**Results for point defects in crystals that contain zirconium, gap between filled and empty levels and maximum atomic spin moment**

The table lists gap between filled and empty levels and maximum atomic spin moment for 6 point defects in crystals that contain zirconium, all calculated with HSE06@PBE in GPAW. Relaxation of the structures was done separately, with PBE+D3(BJ), ahead of these runs.

```
crystal    crystal structure                             defect  gap between filled and empty levels (eV)  max. spin moment of an atom (μB)
ZrCl4                   P2/c          S-doped, cell of 30 atoms                                      2.01                              0.42
ZrHfCl8                   P2         Te-doped, cell of 30 atoms                                      1.74                              0.36
ZrHfBr8                   P2  Br interstitial, cell of 31 atoms                                      1.41                              0.31
ZrSnS4                  P3m1          N-doped, cell of 36 atoms                                      1.23                              0.27
ZrZnI6                    R3   I interstitial, cell of 33 atoms                                      0.99                              0.23
ZrSn2SeS5               P3m1                           2.86% As                                      0.59                              0.17
```

Sorting the table on gap between filled and empty levels or on maximum atomic spin moment makes no difference, since the order comes out the same. Looking down the gap between filled and empty levels column, the values run from 0.59 eV for ZrSn2SeS5 with 2.86% As to 2.01 eV for S-doped ZrCl4.